For 12 crystals that contain sodium, the elastic constant C33, elastic constant C44, volume per atom and elastic constant C13 were calculated in UPET 0.3.1 at the PET-OMAD-S level and are listed below.

```
crystal	structure	C33 (GPa)	C44 (GPa)	volume per atom (Å³)	C13 (GPa)
NaMg2AlTe4	I-42m	32	13	33.6	26.7
Na2CdSnTe4	I-42m	52	10	29.7	12.9
Na4MgAg	I422	36	7	29.0	9.4
NaCa6LiN2	P-6m2	100	1	28.1	3.8
NaLaS2	R-3m	83	18	25.0	48.5
NaAu4Sb2	R-3m	30	6	21.7	28.7
NaGaSe2	R-3m	73	24	21.4	21.5
NaInS2	R-3m	69	27	20.8	24.7
Na2CuPS4	I-4	27	17	20.4	32.2
NaScPd2	P4/mmm	64	30	18.4	36.5
NaIO4	I4_1/a	40	10	14.4	18.2
NaReO4	I4_1/a	50	13	14.0	21.7
```

In this set, knowing the elastic constant C44 of a crystal says little about its elastic constant C33. At the top of the elastic constant C33 range sits NaCa6LiN2 with 100 GPa. At the bottom is Na2CuPS4 with 27 GPa.